All values in the table come from LDA calculations in CP2K, and they cover the change in volume per atom, maximum gap near the Fermi level and distance to the site's neighbours of 17 point defects in crystals that contain zinc.

```
crystal      crystal structure                                            defect  change in volume (%)  max. gap near the Fermi level (eV)  mean distance to neighbours (Å)
ZnAl2O4                 spinel                                            25% Si                   2.0                               3.131                             1.79
Mg3Zn5S8                    Pm                        Cd-doped, cell of 32 atoms                   1.7                               2.109                             2.49
Zn2TeSe                    R3m                        As-doped, cell of 28 atoms                  -0.5                               0.689                             2.38
ZnSe                  wurtzite  16.7% Al, +2% biaxial strain in the (0001) plane                  -0.9                               0.945                             2.44
MgZnAl4O8                F-43m                         F-doped, cell of 28 atoms                   3.2                               4.142                             2.07
Zn2Si2As3P                  C2                        Sn-doped, cell of 48 atoms                   1.3                               1.079                             2.53
MgZnO2                      Cm                        Cd-doped, cell of 24 atoms                   2.6                               1.309                             2.16
CaZn3O4                    R3m                                           6.25% F                   1.9                               0.977                             2.16
ZnSnO3                     R3c                        Ga-doped, cell of 40 atoms                  -1.3                               1.461                             2.01
Zn3CdTe2Se2               Cmm2                        Ga-doped, cell of 32 atoms                  -0.3                               0.490                             2.61
Zn5Se2S3                   R3m                                          6.67% Ga                   1.4                               1.059                             2.48
ZnTe                    P6_422                        Hg-doped, cell of 24 atoms                   1.7                               0.374                             2.80
Zn2GaCuS4                I-42m                                          6.25% Br                   2.6                               1.021                             2.57
ZnGa2O4                 spinel                        Co-doped, cell of 28 atoms                  -1.4                               1.306                             1.91
Zn3HgTe4                  Amm2                                          6.25% Sb                  -0.3                               0.511                             2.61
ZnAl2S4                    I-4                                            10% Ge                   1.0                               1.784                             2.38
ZnHgS2                      Cm                        Se-doped, cell of 36 atoms                   0.8                               0.382                             2.49
```

Where the maximum gap near the Fermi level is larger, the distance to the site's neighbours tends to be smaller. Cd-doped Mg3Zn5S8 and CaZn3O4 with 6.25% F go the other way. The maximum gap near the Fermi level is 2.109 eV for Cd-doped Mg3Zn5S8 and 0.977 eV for CaZn3O4 with 6.25% F, so larger for Cd-doped Mg3Zn5S8, but the distance to the site's neighbours of Cd-doped Mg3Zn5S8 is larger, 2.49 Å against 2.16 Å. On average, the distance to the site's neighbours is 2.02 Å for the 6 crystals that contain oxygen and 2.53 Å for the others.